Results for crystals of space group I4/m: band gaps

The table lists the band gaps of 10 crystals of space group I4/m, calculated with PBE in ABINIT 10.8.3. All crystal structures had first been relaxed with PBEsol, and the calculations start from these. Unlike the other columns, the mean atomic mass comes from the formula alone and was not calculated.

```
crystal    band gap (eV)  mean atomic mass (u)
In2Te5             0.781                123.95
Ga2Te5             0.784                111.06
ScAg4              0.000                 95.29
BaCa4              0.000                 59.53
Ba2CaWO6           2.974                 59.46
Ba2CaTeO6          3.247                 53.83
Ba2CaMoO6          2.285                 50.67
SrCa4              0.000                 49.59
Sc4InN5            0.995                 36.47
Li4SnH4            0.000                 16.72
```

- Comparing the mean atomic mass with the band gap, no clear pattern appears in these data.
- The mean atomic mass of BaCa4 (59.53 u) is close to that of Ba2CaWO6 (59.46 u). Their band gap, however, differs clearly, at 0.000 eV against 2.974 eV.
- Averaged over the 3 crystals that contain oxygen, the band gap comes to 2.835 eV, compared with 0.366 eV for the rest.